We ran rev-vdW-DF2 calculations in VASP for 13 crystals that contain tellurium, and the table shows the resulting density and mean nearest-neighbour distance. Keep in mind that the mean atomic mass comes from the chemical formula, not from the calculations.

| crystal | structure | density (g/cm³) | mean atomic mass (u) | mean nearest-neighbour distance (Å) |
|---|---|---|---|---|
| AlTe | R-3m | 4.083 | 77 | 2.626 |
| P2Te | P4/nmm | 4.808 | 63 | 2.411 |
| Ga2In2Te2SeS | Cm | 5.167 | 92 | 2.559 |
| Sn2TeSe | Amm2 | 6.253 | 111 | 2.841 |
| ZrSiTe | P4/nmm | 6.257 | 82 | 2.787 |
| SnTe2 | R-3m | 6.574 | 125 | 3.029 |
| ReSnTe2S2 | Pmn2_1 | 7.017 | 104 | 2.535 |
| Mo2Te3S | Pmc2_1 | 7.076 | 101 | 2.571 |
| Pd2TeSe3 | Pc | 7.521 | 96 | 2.570 |
| TaMoTe2S2 | P-6m2 | 7.659 | 99 | 2.628 |
| NbWTe4 | P-3m1 | 8.362 | 131 | 2.770 |
| Pt4TeSe4S3 | Pm | 8.502 | 110 | 2.388 |
| Pt8Te3Se5 | Cm | 11.499 | 146 | 2.495 |

The largest mean nearest-neighbour distance in this set belongs to SnTe2 (3.029 Å). The smallest belongs to Pt4TeSe4S3 (2.388 Å). Knowing the mean nearest-neighbour distance of a crystal here tells you little about its density. For P2Te and Pt4TeSe4S3 the mean nearest-neighbour distance is almost the same (2.411 Å versus 2.388 Å), yet the density of P2Te is 4.808 g/cm³ and that of Pt4TeSe4S3 is 8.502 g/cm³.